### Computed Poisson's ratio, mean nearest-neighbour distance and Debye temperature for crystals that contain manganese

What the table holds is the Poisson's ratio, mean nearest-neighbour distance and Debye temperature of 8 crystals that contain manganese, and every value comes from a PET-OMat-S calculation run in UPET.

| crystal | Poisson's ratio | mean nearest-neighbour distance (Å) | elastic Debye temperature (K) |
|---|---|---|---|
| Mn2Fe2Co10NiPd (I4/mmm) | 0.218 | 2.495 | 434.0 |
| MnFeNi5Pt (Pmm2) | 0.270 | 2.515 | 432.1 |
| Mn2HgSn (Pmmm) | 0.290 | 2.890 | 203.2 |
| MnNi2Cu2 (I4/mmm) | 0.295 | 2.501 | 390.4 |
| Mn2PdIr (P4/mmm) | 0.305 | 2.662 | 314.7 |
| Mn3Fe3Ge2 (Pmmn) | 0.310 | 2.458 | 470.9 |
| CaMnCo10 (P6/mmm) | 0.325 | 2.465 | 381.9 |
| MnCuTe2 (P-3m1) | 0.402 | 2.803 | 156.2 |

Of all the crystals here, Mn2HgSn gives the largest mean nearest-neighbour distance, 2.890 Å, and Mn3Fe3Ge2 the smallest mean nearest-neighbour distance, 2.458 Å. As a rough rule in this table, a larger mean nearest-neighbour distance goes along with a lower Debye temperature, with some exceptions. Not every pair fits. With 2.515 Å, MnFeNi5Pt has a larger mean nearest-neighbour distance than CaMnCo10 (2.465 Å), and still its Debye temperature of 432.1 K is higher than that of CaMnCo10, 381.9 K.